We calculated the ionisation energy, band gap and electron affinity of 12 films with (11-20) faces with SCAN, using VASP 6.6.1. The results are listed below. Before the calculations, each structure was relaxed using PBEsol.

```
crystal,crystal structure,film,ionisation energy (eV),band gap (eV),electron affinity (eV)
In2SbAs(11-20),P3m1,8.9 Å,5.04,1.14,3.9
BeO(11-20),wurtzite,8.1 Å,7.72,6.75,1.0
Sc3AlN4(11-20),R-3m,6.2 Å,3.79,1.44,2.3
Al2SbAs(11-20),R3m,8.4 Å,5.29,1.05,4.2
GaInAs2(11-20),R3m,8.3 Å,5.13,1.25,3.9
Al3SbAs2(11-20),P3m1,10.3 Å,5.24,0.73,4.5
Na2HCl(11-20),–,"7 Å, Cl at the surface",5.04,3.91,1.1
Cd5Se2S3(11-20),R3m,6.3 Å,6.01,2.01,4.0
NaSbTeSe(11-20),R3m,4.2 Å,4.66,1.77,2.9
AlGaIn2N4(11-20),R3m,8.3 Å,5.37,0.87,4.5
Mg2AsCl(11-20),R3m,6.5 Å,4.73,0.97,3.8
AlN(11-20),wurtzite,9.4 Å,6.10,3.51,2.6
```

- There is a tendency for the electron affinity to be smaller when the band gap is larger.
- The tendency does not hold for Cd5Se2S3(11-20) and Mg2AsCl(11-20). Although Cd5Se2S3(11-20) has a larger band gap (2.01 eV against 0.97 eV), its electron affinity of 4.0 eV is larger than the 3.8 eV of Mg2AsCl(11-20).
- The mean band gap is 1.03 eV among the 5 crystals that contain arsenic and 2.89 eV among the rest.